**Crystals that contain gallium: volume per atom and density**

For 13 crystals that contain gallium, we calculated volume per atom and density with PBE, using VASP 6.6.1. The results are given in the following table. The mean atomic mass listed in the table is not a calculated result. It follows directly from the chemical formula.

```
crystal       structure  volume per atom (Å³)  density (g/cm³)  mean atomic mass (u)
Ga3PO7              R3m                  11.5            4.618                    32
GaInTeS              C2                  29.8            4.799                    86
GaNi6Bi            Pmm2                  12.8           10.244                    79
AlGaInSb3            P1                  32.0            4.982                    96
GaIn3As2P2           Cm                  26.5            4.910                    78
GaCuO2              R3m                  12.6            5.465                    41
Ga3InBiSb2P          Cm                  29.8            5.620                   101
Ga3In4Sb7           R3m                  33.8            5.342                   109
Ga5In3As8          P3m1                  26.0            5.165                    81
Ga3InN4          Pmc2_1                  12.7            6.191                    48
Ga2Fe3Co3Ag2       P4mm                  13.5            8.613                    70
AlGaInAs3          Imm2                  25.5            4.734                    73
Ga7As3P4            R3m                  22.0            4.502                    60
```

Of all entries, Ga3PO7 shows the smallest volume per atom, 11.5 Å³, and Ga3In4Sb7 the largest, 33.8 Å³. The mean atomic mass and the volume per atom tend to rise together: a higher mean atomic mass usually comes with a larger volume per atom. Against this trend, GaNi6Bi has a higher mean atomic mass than AlGaInAs3 (79 u versus 73 u), and still the volume per atom of GaNi6Bi is smaller: 12.8 Å³ against 25.5 Å³. Averaged over the 3 crystals that contain antimony, the volume per atom is 31.9 Å³. For the remaining crystals the average is 19.3 Å³.

Whether each of these crystals can be made is not answered by calculations of this type, and some exist only on paper.